Crystals with the rock-salt structure, Fermi velocities

This table lists the Fermi velocities of 8 crystals with the rock-salt structure, which I calculated with PBEsol in FLEUR MaX-R8.1. I took the crystal structures as relaxed with LDA and did not relax them again. The mean atomic mass is not a result of the calculations. It follows directly from each formula.

```
crystal,mean atomic mass (u),mean Fermi velocity (×10⁵ m/s)
AgF,63,2.2
TiGe,60,3.7
VSi,40,3.7
VO,33,4.7
VC,31,4.9
GdSb,140,5.9
LaSe,109,6.9
AlAs,51,7.6
```

I find the highest Fermi velocity for AlAs (7.6 ×10⁵ m/s) and the lowest Fermi velocity for AgF (2.2 ×10⁵ m/s). The Fermi velocity and the mean atomic mass appear unrelated in this set of crystals.